# Computed elastic constant C33 and Grüneisen parameter of crystals that contain tin

The elastic constant C33 and Grüneisen parameter given here for 17 crystals that contain tin came from PET-OMAD-S calculations run in UPET 0.3.1.

| crystal | C33 (GPa) | Grüneisen parameter at 300 K |
|---|---|---|
| ZrSnS4 (I-4) | 21 | 0.65 |
| CdSnF6 (R-3) | 45 | 0.66 |
| SnPbTe2 (R-3m) | 52 | 3.02 |
| Si5Sn3 (P-4m2) | 93 | 0.39 |
| MgSnAs2 (I-42d) | 66 | 0.33 |
| Cd3SnTe4 (P4/mmm) | 102 | 1.99 |
| Si7Sn (P-4m2) | 117 | 0.28 |
| Ge2Sn (I4_1/amd) | 79 | 0.45 |
| Au2Sn (I4/mmm) | 179 | 3.21 |
| TiSnS4 (I-4) | 31 | 0.58 |
| Cu2ZnSnSe4 (I-42m) | 82 | 0.88 |
| SnPb2Se3 (P-3m1) | 61 | 2.21 |
| GeSnO4 (I4_1/a) | 217 | 1.40 |
| NaSnN (P6_3mc) | 96 | 1.23 |
| SiGe2Sn (P-4m2) | 86 | 0.52 |
| AuSn (NiAs type) | 153 | 2.23 |
| Si3Sn (P3m1) | 147 | 0.39 |

Knowing the Grüneisen parameter of a crystal here gave no clear indication of its elastic constant C33. The highest elastic constant C33 in the table belonged to GeSnO4 (217 GPa), the lowest to ZrSnS4 (21 GPa).